### Films that contain vanadium: maximum atomic spin moment, work function and density of states near the Fermi level

Values of maximum atomic spin moment, work function and density of states near the Fermi level for 8 films that contain vanadium. They were calculated in SIESTA with PBE. The calculations use structures relaxed beforehand with PBEsol.

| crystal | crystal structure | film | max. spin moment of an atom (μB) | work function (eV) | DOS within 0.2 eV of the Fermi level (states/eV per atom) |
|---|---|---|---|---|---|
| Ta3V2N5(11-20) | – | 7 Å, V at the surface | 1.47 | 3.7 | 0.33 |
| VO2(100) | rutile | 9.1 Å | 1.34 | 5.6 | 0.38 |
| NbVO4(010) | P2_1/c | 7.1 Å | 1.59 | 5.2 | 0.54 |
| V2O3(0001) | R-3c | 4.7 Å | 2.16 | 2.7 | 0.62 |
| VAlO3(0001) | R-3 | 4.5 Å | 1.94 | 3.1 | 0.90 |
| V2FeRu(110) | P4/mmm | 8.3 Å | 1.38 | 4.3 | 1.07 |
| VMnNiPd(110) | – | 8 Å, V at the surface | 3.58 | 4.2 | 1.11 |
| Sc2V(11-20) | P-6m2 | 4.7 Å | 1.94 | 2.8 | 1.47 |

There is a tendency here. Crystals with a larger maximum atomic spin moment usually have a smaller work function. Compare VMnNiPd(110) with Sc2V(11-20). VMnNiPd(110) has the larger maximum atomic spin moment (3.58 μB against 1.94 μB), but its work function is larger (4.2 eV against 2.8 eV). Work function ranges from 2.7 eV for V2O3(0001) to 5.6 eV for VO2(100).